### Reading a table of mean nearest-neighbour distance, elastic constant C33, shear modulus and elastic constant C44 for crystals that contain scandium

We calculated the mean nearest-neighbour distance, elastic constant C33, shear modulus and elastic constant C44 of 11 crystals that contain scandium with SevenNet-l3i5, running the calculations in SevenNet 0.13.0. The table gathers the results.

| crystal | mean nearest-neighbour distance (Å) | C33 (GPa) | shear modulus (GPa) | C44 (GPa) |
|---|---|---|---|---|
| Sc6GaTe2 (P-62m) | 2.909 | 105 | 24.1 | 30.8 |
| ScTaFeRu (P4mm) | 2.671 | 135 | 45.0 | 44.7 |
| Eu2Sc2As2C (P-6m2) | 2.617 | 136 | 21.1 | 27.8 |
| ScHf3Al12 (P4mm) | 2.840 | 141 | 31.9 | 28.7 |
| Sc2RuBiO6 (R3) | 2.090 | 160 | 43.9 | 50.0 |
| CaSc2ZrO6 (R3) | 2.100 | 198 | 66.2 | 64.6 |
| ScAl2GaN4 (P-42m) | 1.951 | 219 | 73.8 | 100.6 |
| Sc2AlInO6 (P-6m2) | 2.015 | 234 | 64.1 | 79.3 |
| LuScAl2O6 (P-3m1) | 1.931 | 275 | 92.2 | 132.8 |
| Y2ScInN4 (R3m) | 2.373 | 306 | 88.9 | 80.1 |
| YSc2AlN4 (I4/mmm) | 2.150 | 413 | 120.3 | 124.5 |

Start by finding the ends of the range. Sc6GaTe2 has the largest mean nearest-neighbour distance in the table, 2.909 Å, and LuScAl2O6 has the smallest mean nearest-neighbour distance, 1.931 Å. In this table, elastic constant C44 and mean nearest-neighbour distance tend to pull against each other, with a higher elastic constant C44 in most cases pairing with a smaller mean nearest-neighbour distance.

Not every pair follows this rule. Y2ScInN4 has a higher elastic constant C44 than Sc2RuBiO6 (80.1 GPa against 50.0 GPa), yet its mean nearest-neighbour distance is larger: 2.373 Å against 2.090 Å. YSc2AlN4 and Sc2AlInO6 break the trend as well: YSc2AlN4 has the higher elastic constant C44 (124.5 GPa against 79.3 GPa), yet its mean nearest-neighbour distance of 2.150 Å is larger than the 2.015 Å of Sc2AlInO6.